Cobalt vacancies: calculated outward shift of the neighbours and maximum shift of a host atom

This table reports calculated outward shift of the neighbours and maximum shift of a host atom for 13 cobalt vacancies. The calculations used PET-OMat-S in UPET.

| crystal | crystal structure | defect | mean outward shift of neighbours (Å) | max. shift of a host atom (Å) |
|---|---|---|---|---|
| TaCo6W | P4/mmm | Co vacancy (next to 8 Co and 4 Ta), −3.6% biaxial strain in the (001) plane, cell of 31 atoms | 0.0 | 0.10 |
| Al3CoNiIr | P4mm | Co vacancy, cell of 23 atoms | 0.0 | 0.06 |
| Hf4Co7Ge6 | Im-3m | Co vacancy (4-fold site), cell of 33 atoms | −0.1 | 0.05 |
| CoNiSi4 | P4/mmm | Co vacancy, cell of 23 atoms | 0.0 | 0.30 |
| AlCo | R-3m | Co vacancy, cell of 31 atoms | 0.0 | 0.09 |
| LiCoAs | P4/nmm | Co vacancy, cell of 23 atoms | −0.1 | 0.17 |
| HfCoNiSi2 | I-4m2 | Co vacancy, cell of 24 atoms | −0.2 | 0.18 |
| CoSi | P2_13 | Co vacancy, cell of 31 atoms | 0.0 | 0.11 |
| FeCoF4 | Cmmm | Co vacancy, cell of 23 atoms | 0.2 | 0.23 |
| TiCoF6 | Fm-3m | Co vacancy, cell of 31 atoms | 0.1 | 0.11 |
| Co3Si2 | P-6m2 | Co vacancy (next to 5 Co and 6 Si), cell of 29 atoms | 0.0 | 0.20 |
| FeCo | CsCl type | Co vacancy, cell of 31 atoms | −0.1 | 0.07 |
| Co3S4 | Fd-3m | Co vacancy (4-fold site), cell of 27 atoms | 0.1 | 0.07 |

The smallest maximum shift of a host atom in the table is that of the Co vacancy in Hf4Co7Ge6 (0.05 Å), and the largest maximum shift of a host atom is that of the Co vacancy in CoNiSi4 (0.30 Å). Within the present data, the maximum shift of a host atom gives no clear indication of the outward shift of the neighbours.